# Computed defect formation energy and gap between filled and empty levels of aluminium vacancies in crystals that contain nitrogen

Listed here are 8 aluminium vacancies in crystals that contain nitrogen with their defect formation energy and gap between filled and empty levels. These are calculated values, obtained with PBE in GPAW, not measurements.

```
crystal	crystal structure	defect	defect formation energy (eV)	gap between filled and empty levels (eV)
Al6C3N2	R-3m	Al vacancy (next to 1 C and 3 N), cell of 32 atoms	5.37	0.00
Al2InN3	Cm	Al vacancy (site 2 of 4), cell of 35 atoms	8.93	0.00
Al5InN6	Cm	Al vacancy (site 5 of 5), cell of 35 atoms	8.82	0.00
Al4PN3	Pm	Al vacancy (site 1 of 4), +1.5% biaxial strain in the (001) plane, cell of 31 atoms	2.89	0.00
ScAlN2	R-3m	Al vacancy, cell of 27 atoms	7.56	0.00
InAlN2	I-42d	Al vacancy, cell of 31 atoms	9.06	0.18
AlBN2	Cm	Al vacancy (5-fold site), −0.5% biaxial strain in the (001) plane, cell of 31 atoms	5.28	0.26
AlN	wurtzite	Al vacancy, −1.5% biaxial strain in the (0001) plane, cell of 35 atoms	6.49	0.40
```

Among these crystals the defect formation energy is highest for the Al vacancy in InAlN2 and lowest for the Al vacancy in Al4PN3, with values of 9.06 eV and 2.89 eV. No clear connection between the defect formation energy and the gap between filled and empty levels can be seen in these data. Although the defect formation energy of the Al vacancy in Al2InN3 (8.93 eV) is close to that of the Al vacancy in InAlN2 (9.06 eV), their gaps between filled and empty levels are well apart, at 0.00 eV and 0.18 eV. A mean defect formation energy of 8.94 eV is found for the 3 crystals that contain indium, against 5.52 eV for all other crystals in the table.

Defect energies in this table are for neutral defects, with atoms exchanged with the pure elements.